Films that contain aluminium compared by work function and density of states near the Fermi level

This table covers 15 films that contain aluminium. Its columns give the work function and density of states near the Fermi level, computed with LDA using Quantum ESPRESSO 7.5. The structures were relaxed beforehand. That was done with PBE.

| crystal | crystal structure | film | work function (eV) | DOS within 0.2 eV of the Fermi level (states/eV per atom) |
|---|---|---|---|---|
| Al2PtIr(110) | P4/mmm | 8.2 Å | 5.27 | 0.51 |
| AlNiRu2(101) | – | 8 Å, Al at the surface | 5.01 | 1.22 |
| Al3PtIr(11-20) | P3m1 | 8.4 Å | 5.00 | 0.48 |
| TaAlRu2(110) | P4/mmm | 8.8 Å | 4.94 | 0.62 |
| Al3NiPt(11-20) | P3m1 | 6.2 Å | 4.86 | 0.39 |
| Al2AgPd(110) | Heusler | 11.1 Å | 4.83 | 0.28 |
| AlFe(110) | CsCl type | 10.2 Å | 4.80 | 1.05 |
| AlNi(10-10) | R-3m | 8.7 Å | 4.62 | 0.57 |
| TaAl3(100) | – | 8 Å, Al at the surface | 4.56 | 0.53 |
| Al2Mo(010) | Cmmm | 6.1 Å | 4.54 | 0.95 |
| Zr2Al3Ir3(100) | – | 8 Å, Ir at the surface | 4.48 | 0.71 |
| Sc4Zr2Al3(11-20) | – | 7 Å, Zr at the surface | 4.24 | 1.51 |
| AlIn(101) | P4/mmm | 12.9 Å | 4.19 | 0.47 |
| LaAl2Ge2(11-20) | P-3m1 | 6.5 Å | 3.89 | 0.33 |
| Y2AlGe2Sn(100) | – | 10 Å, Y at the surface | 3.42 | 0.52 |

The work function and the density of states near the Fermi level do not track each other here. Knowing one tells you little about the other.